### Calculated values of formation energy, density, volume per atom and minimum direct gap across crystals that contain aluminium

The table that follows reports the formation energy, density, volume per atom and minimum direct gap of 16 crystals that contain aluminium, each calculated with r2SCAN in the unnamed code.

```
crystal             formation energy (eV/atom)  density (g/cm³)  volume per atom (Å³)  minimum direct gap (eV)
AlGa4P4N (R3m)                          -0.489              4.0                18.227                     0.60
Al2B4Sb2As3P (Cm)                       -0.009              4.6                17.898                     0.75
Hf2AlPt2Sb (I-42d)                      -1.115             12.1                20.503                     1.15
Al4CdAs4Te (R3m)                        -0.555              4.3                24.869                     1.27
AlInAsP (R3m)                           -0.500              4.2                24.262                     1.30
AlInO3 (I4/mcm)                         -2.377              6.4                 9.868                     1.38
Al4SbAsP2 (I-42m)                       -0.554              3.3                23.120                     1.43
Al2Ga2InN5 (Imm2)                       -0.881              5.4                11.730                     1.92
AlGaInP3 (Cm)                           -0.524              3.8                22.031                     2.02
Al2Ga5InN8 (P-42m)                      -0.791              5.6                11.593                     2.27
Ta3Al3N8 (Pm)                           -1.190              6.6                13.272                     2.28
Al2S3 (R-3c)                            -1.232              2.9                17.242                     3.18
LaAl2BiO6 (R32)                         -2.927              7.6                10.841                     3.32
AlBiO3 (R3c)                            -2.264              8.5                11.129                     3.53
LaLuAl2O6 (P4/mmm)                      -3.501              7.5                10.312                     3.98
LaLuAl2O6 (P-3m1)                       -3.395              6.2                12.375                     4.36
```

The values of the volume per atom span from 9.868 Å³, found for AlInO3, to 24.869 Å³, found for Al4CdAs4Te. Crystals with a larger volume per atom tend to have a higher formation energy as well. The trend does not hold for Al4CdAs4Te and Al2B4Sb2As3P. Although the volume per atom of Al4CdAs4Te, 24.869 Å³, is larger than that of Al2B4Sb2As3P, 17.898 Å³, its formation energy is lower, at -0.555 eV/atom against -0.009 eV/atom. The 4 crystals that contain arsenic have a mean volume per atom of 22.537 Å³, while the others average 14.094 Å³.